Band gap and ionisation energy of films with (001) faces

The table below holds 17 films with (001) faces. Its columns give the band gap and ionisation energy. The values come from calculations with LDA in Quantum ESPRESSO. The geometries come from an earlier relaxation with PBE.

| crystal | crystal structure | film | band gap (eV) | ionisation energy (eV) |
|---|---|---|---|---|
| CO2(001) | P4_12_12 | 16.9 Å | 5.511 | 9.452 |
| SiO2(001) | P4_12_12 | 7.1 Å | 3.436 | 8.368 |
| GeO2(001) | P4_32_12 | 9.1 Å | 1.803 | 8.366 |
| YNbO4(001) | P2/c | 10.6 Å | 3.412 | 7.525 |
| K3Ag2F5(001) | – | 14 Å, Ag at the surface | 1.487 | 6.546 |
| Zr5Se2O8(001) | – | 14 Å, Se at the surface | 1.602 | 6.442 |
| KF(001) | – | 14 Å, K at the surface | 5.301 | 6.375 |
| Li2CO3(001) | C2/c | 8.7 Å | 5.052 | 6.343 |
| ZrO2(001) | – | 14 Å, O at the surface | 3.017 | 6.282 |
| PbSeO3(001) | P2_1/m | 19.2 Å | 2.957 | 6.071 |
| Rb2K3F5(001) | – | 14 Å, Rb at the surface | 4.937 | 5.811 |
| Si4Ge(001) | C2/m | 8.3 Å, H-capped | 1.410 | 5.165 |
| Ta3N5(001) | Cmcm | 15.5 Å | 1.132 | 5.155 |
| PdTe2(001) | Pa-3 | 6.6 Å | 0.179 | 5.143 |
| PbTe(001) | rock salt | 9.8 Å | 0.799 | 4.905 |
| PbSe(001) | rock salt | 18.6 Å | 0.778 | 4.842 |
| YN(001) | rock salt | 7.4 Å | 0.259 | 3.514 |

Of all crystals in the table, CO2(001) has the highest ionisation energy, at 9.452 eV. The lowest ionisation energy belongs to YN(001), at 3.514 eV. A higher ionisation energy usually means a larger band gap in this table. The link is a tendency, not an exact one. One exception is K3Ag2F5(001) against Rb2K3F5(001). K3Ag2F5(001) has the higher ionisation energy (6.546 eV against 5.811 eV). Yet its band gap is smaller: 1.487 eV against 4.937 eV. GeO2(001) and Li2CO3(001) give another counterexample. Here GeO2(001) has a higher ionisation energy than Li2CO3(001), at 8.366 eV versus 6.343 eV. But the band gap of GeO2(001) is smaller, at 1.803 eV versus 5.052 eV. The 8 crystals that contain oxygen have a mean ionisation energy of 7.356 eV. The others have a mean of 5.273 eV. Compare Zr5Se2O8(001) with Li2CO3(001). The ionisation energy is almost equal, 6.442 eV against 6.343 eV. The band gap, however, is 1.602 eV against 5.052 eV.